# Calculated values of volume per atom and density across crystals of space group Imm2 that contain germanium

For 12 crystals of space group Imm2 that contain germanium, we report the volume per atom and density as obtained from calculations with r2SCAN, run in GPAW. The column with the mean atomic mass is taken from the formula of each crystal rather than from the calculations.

| crystal | mean atomic mass (u) | volume per atom (Å³) | density (g/cm³) |
|---|---|---|---|
| Au2GeSe3 | 117 | 25.452 | 7.6 |
| SiGe2 | 58 | 21.902 | 4.4 |
| ZrSi2Ge2C | 51 | 19.397 | 4.3 |
| Ge2Sn | 88 | 26.633 | 5.5 |
| Ta2V2Si7Ge | 61 | 13.938 | 7.3 |
| CaGe6N8 | 39 | 13.641 | 4.8 |
| Ta2W2Si7Ge | 83 | 14.194 | 9.7 |
| Si2Ge2SnC | 55 | 19.134 | 4.8 |
| SrGe6N8 | 42 | 13.640 | 5.2 |
| TiTaVGe3 | 83 | 16.963 | 8.1 |
| BaGe6N8 | 46 | 13.915 | 5.5 |
| ZrSi2GeO8 | 29 | 9.502 | 5.1 |

Across the table, crystals with a higher mean atomic mass tend to have a larger volume per atom as well, although the trend is not strict. One departure from this trend is Ta2V2Si7Ge: its mean atomic mass of 61 u is higher than that of ZrSi2Ge2C (51 u), yet its volume per atom, 13.938 Å³, is smaller than the 19.397 Å³ of ZrSi2Ge2C.